# Debye temperature, longitudinal speed of sound, elastic constant C12 and volume per atom across crystals of space group P-6m2

The table below lists the Debye temperature, longitudinal speed of sound, elastic constant C12 and volume per atom of 10 crystals of space group P-6m2, all calculated with PET-OMat-S in UPET.

| crystal | elastic Debye temperature (K) | longitudinal speed of sound (km/s) | C12 (GPa) | volume per atom (Å³) |
|---|---|---|---|---|
| LiY2ZnIn2 | 262.6 | 4.01 | 29.21 | 23.333 |
| ZrHf3 | 250.9 | 3.87 | 60.66 | 22.647 |
| Cr2BiSb | 250.0 | 3.76 | 50.28 | 21.758 |
| TiGa2Ag | 345.0 | 4.74 | 62.02 | 16.830 |
| Ti2NbSiC2 | 694.0 | 8.27 | 102.85 | 12.462 |
| TiNi6Si4 | 484.1 | 6.55 | 138.19 | 11.987 |
| Zr3W2N5 | 593.5 | 6.94 | 129.57 | 11.453 |
| Sc2TaNbN4 | 727.5 | 8.01 | 141.06 | 10.941 |
| Ta2MoCN2 | 573.0 | 6.74 | 189.13 | 10.850 |
| Nb2CrN3 | 695.0 | 7.99 | 139.23 | 10.261 |

Where the volume per atom is larger, the elastic constant C12 is mostly lower, though not in every case. It does not hold for ZrHf3 against Cr2BiSb: volume per atom 22.647 Å³ against 21.758 Å³, but elastic constant C12 60.66 GPa against 50.28 GPa, so the elastic constant C12 of ZrHf3 is higher. For elastic constant C12, the extremes are Ta2MoCN2 at 189.13 GPa and LiY2ZnIn2 at 29.21 GPa, the former being the highest and the latter the lowest in the set. Of the crystals listed, 4 contain nitrogen. Their mean elastic constant C12 is 149.75 GPa, whilst the others come to 73.87 GPa.